# Point defects in crystals that contain aluminium and their calculated maximum gap near the Fermi level and substitution energy

Calculations with PBEsol, carried out in Quantum ESPRESSO, provide the maximum gap near the Fermi level and substitution energy of the 12 point defects in crystals that contain aluminium listed in the table below.

| crystal | crystal structure | defect | max. gap near the Fermi level (eV) | substitution energy (eV) |
|---|---|---|---|---|
| AlBN2 | P3m1 | Si-doped, cell of 36 atoms | 3.756 | 2.2 |
| AlGaB2N4 | Cm | Mg-doped, cell of 32 atoms | 3.710 | 1.5 |
| GaAl3N4 | Pm | Mg-doped, cell of 32 atoms | 3.347 | 3.3 |
| AlN | rock salt | Zr-doped, cell of 54 atoms | 3.147 | 2.5 |
| GaAlN2 | Pmn2_1 | Sn-doped, cell of 32 atoms | 2.334 | 3.2 |
| AlGaInN3 | Imm2 | Si-doped, cell of 30 atoms | 1.555 | -1.7 |
| Sc2AlInN4 | P2/m | Sn-doped, cell of 32 atoms | 1.514 | 3.6 |
| GaAlP2 | R3m | Te-doped, cell of 28 atoms | 1.415 | 1.4 |
| AlCuO2 | R-3m | Ge-doped, +0.8% biaxial strain in the (0001) plane, cell of 28 atoms | 1.301 | 5.5 |
| AlGaInP3 | P3m1 | Zn-doped, cell of 36 atoms | 1.087 | 0.9 |
| AlGa2As3 | Imm2 | Bi-doped, −1% biaxial strain in the (001) plane, cell of 30 atoms | 0.644 | 1.3 |
| Al2PN | P3m1 | Hg-doped, −0.5% biaxial strain in the (0001) plane, cell of 36 atoms | 0.230 | 1.9 |

There is no evident relation in this table between the maximum gap near the Fermi level of a crystal and its substitution energy. Of the crystals in the table, Si-doped AlBN2 has the largest maximum gap near the Fermi level (3.756 eV) and Hg-doped Al2PN the smallest (0.230 eV). Only neutral defects are treated, with energies defined relative to the pure elements as the source and sink of atoms.